# Density and volume per atom for a set of crystals that contain iron

The following 10 crystals that contain iron are listed with their density and volume per atom, as calculated with PBEsol in the program VASP. The mean atomic mass requires no calculation beyond the formula, so it is not a computed result.

| crystal | mean atomic mass (u) | density (g/cm³) | volume per atom (Å³) |
|---|---|---|---|
| CaMg9Fe2 (P6/mmm) | 30.88 | 2.45 | 20.933 |
| Ti4FeCoO8 (F-43m) | 31.02 | 4.89 | 10.526 |
| Li4Fe3NiO8 (R-3m) | 23.87 | 4.91 | 8.075 |
| FeS (R-3m) | 43.95 | 5.58 | 13.083 |
| BaFe2Se4 (I4/m) | 80.70 | 6.06 | 22.098 |
| SrFe2As2 (I4/mmm) | 69.83 | 6.67 | 17.394 |
| MnFeCoNi9 (Amm2) | 58.16 | 9.08 | 10.635 |
| FeNi6Sn (P4/mmm) | 65.84 | 9.48 | 11.530 |
| FeNiPdPt (P2/m) | 104.01 | 13.15 | 13.132 |
| FeAuPt2 (P4/mmm) | 160.74 | 17.98 | 14.849 |

Among these crystals, the density is highest for FeAuPt2 and lowest for CaMg9Fe2, at 17.98 g/cm³ and 2.45 g/cm³ respectively. The mean atomic mass generally follows the density. A higher density usually comes with a higher mean atomic mass, though not in every case. The trend does not hold everywhere. Compared with BaFe2Se4, MnFeCoNi9 has a higher density (9.08 g/cm³ against 6.06 g/cm³), but its mean atomic mass is lower (58.16 u against 80.70 u). BaFe2Se4 is less dense than MnFeCoNi9 even though its atoms are heavier. The reason is the volume per atom, which is 22.098 Å³ for BaFe2Se4 and 10.635 Å³ for MnFeCoNi9. Since density is mean atomic mass divided by this volume, the larger volume outweighs the heavier atoms.